Calculated refractive index and birefringence of crystals that contain nitrogen

The values in the table below are the refractive index and birefringence of 6 crystals that contain nitrogen, calculated with r2SCAN using the unnamed plane-wave code. Before these calculations, the structures were relaxed with PBEsol. The mean atomic mass in the table is not a result of the calculations but follows directly from the formula.

| crystal | mean atomic mass (u) | long-wavelength refractive index | birefringence, extraordinary less ordinary index |
|---|---|---|---|
| BN (wurtzite) | 12 | 2.1 | 0.0354 |
| B6PN5 (P31m) | 14 | 2.3 | 0.0408 |
| AlB2N3 (P3m1) | 15 | 2.2 | 0.0255 |
| MgGeN2 (R-3m) | 31 | 2.4 | -0.1962 |
| Hf3Si3N8 (R3) | 52 | 2.5 | -0.0652 |
| Hf3N4 (I-43d) | 84 | 2.5 | 0.0000 |

The mean atomic mass tends to move opposite to the birefringence, in the sense that crystals whose birefringence is higher mostly have a lower mean atomic mass. Not every pair fits, though. Hf3N4 has a birefringence of 0.0000 and MgGeN2 one of -0.1962, so Hf3N4 is the one with the higher birefringence, and still its mean atomic mass of 84 u is higher than the 31 u of MgGeN2. Of all the crystals in the table, B6PN5 has the highest birefringence, at 0.0408, while MgGeN2 has the lowest, at -0.1962. Among the crystals that contain boron, of which there are 3, the mean birefringence comes to 0.0339. The other crystals have a mean of -0.0871.